## Crystals of three elements: shear modulus, Grüneisen parameter, heat capacity at 300 K and transverse speed of sound

The following table covers 10 crystals of three elements and gives their shear modulus, Grüneisen parameter, heat capacity at 300 K and transverse speed of sound as calculated with PBEsol in Quantum ESPRESSO 7.5.

| crystal | structure | shear modulus (GPa) | Grüneisen parameter at 300 K | isobaric heat capacity at 300 K (J/(K·mol of atoms)) | transverse speed of sound (km/s) |
|---|---|---|---|---|---|
| MgHgS2 | P-4m2 | 16.4 | 0.263 | 22.7 | 1.81 |
| RbK3F4 | Pm-3m | 17.1 | 1.649 | 25.0 | 2.40 |
| AlInAs2 | R3m | 32.1 | 0.619 | 23.1 | 2.60 |
| Ca4TeSe3 | Pm-3m | 31.7 | 1.544 | 24.4 | 2.80 |
| TaSiAs | P4/nmm | 111.1 | 1.567 | 22.6 | 3.35 |
| ScAlN2 | P-4m2 | 58.6 | 0.710 | 17.4 | 4.16 |
| ScAlN2 | P3m1 | 62.4 | 0.677 | 17.3 | 4.29 |
| Ta2NbB6 | R-3m | 222.2 | 1.818 | 16.7 | 4.58 |
| ZrNbC2 | P4/mmm | 198.8 | 1.847 | 19.0 | 5.21 |
| Mg3TiB8 | P6/mmm | 150.7 | 1.303 | 16.0 | 6.92 |

Ta2NbB6 tops the table in shear modulus with 222.2 GPa. MgHgS2 sits at the bottom with 16.4 GPa. A higher shear modulus usually goes with a higher transverse speed of sound in this set. The trend fails for Ta2NbB6 against Mg3TiB8: Ta2NbB6 leads in shear modulus (222.2 GPa against 150.7 GPa), but its transverse speed of sound is lower (4.58 km/s against 6.92 km/s).